Table of densities for crystals that contain antimony

The table below lists densities for 14 crystals that contain antimony, calculated with MACE-MPA-0 in MACE. The mean atomic mass needs no calculation. It is fixed by the formula.

<table>
<tr><th>crystal</th><th>mean atomic mass (u)</th><th>density (g/cm³)</th></tr>
<tr><td>Li3Ni2SbO6 (C2/c)</td><td>29.66</td><td>4.9</td></tr>
<tr><td>K3TaNbSbO9 (Amm2)</td><td>43.79</td><td>5.5</td></tr>
<tr><td>Al4GaSb2AsP2 (C2)</td><td>55.80</td><td>3.8</td></tr>
<tr><td>Al2Ga2SbAs2P (Aem2)</td><td>62.00</td><td>4.3</td></tr>
<tr><td>Al3Sb3As4N2 (P3m1)</td><td>64.49</td><td>4.6</td></tr>
<tr><td>NaLiSb2Se4 (Pmm2)</td><td>73.67</td><td>4.8</td></tr>
<tr><td>AlGa2InSbAs3 (Pmm2)</td><td>78.47</td><td>5.0</td></tr>
<tr><td>Al2GaIn3Sb4As2 (Cm)</td><td>92.09</td><td>5.0</td></tr>
<tr><td>In2SbP (R3m)</td><td>95.59</td><td>5.1</td></tr>
<tr><td>GeSb (P4/mmm)</td><td>97.19</td><td>6.4</td></tr>
<tr><td>AlIn5Sb5P (Cm)</td><td>103.40</td><td>5.2</td></tr>
<tr><td>InSb (P4/mmm)</td><td>118.29</td><td>7.0</td></tr>
<tr><td>MnAuSb (half-Heusler)</td><td>124.56</td><td>9.2</td></tr>
<tr><td>Hg2SbCl (R3m)</td><td>139.60</td><td>6.5</td></tr>
</table>

The highest density in the table belongs to MnAuSb at 9.2 g/cm³, the lowest to Al4GaSb2AsP2 at 3.8 g/cm³. Density generally follows mean atomic mass: crystals whose mean atomic mass is higher mostly have a higher density. NaLiSb2Se4 and K3TaNbSbO9 do not fit this pattern. Mean atomic mass is higher for NaLiSb2Se4 (73.67 u against 43.79 u), while its density is lower (4.8 g/cm³ against 5.5 g/cm³). The lower density of NaLiSb2Se4 comes from looser packing, not from lighter atoms. Its volume per atom is 25.475 Å³, compared with 13.135 Å³ for K3TaNbSbO9, while its atoms are the heavier ones.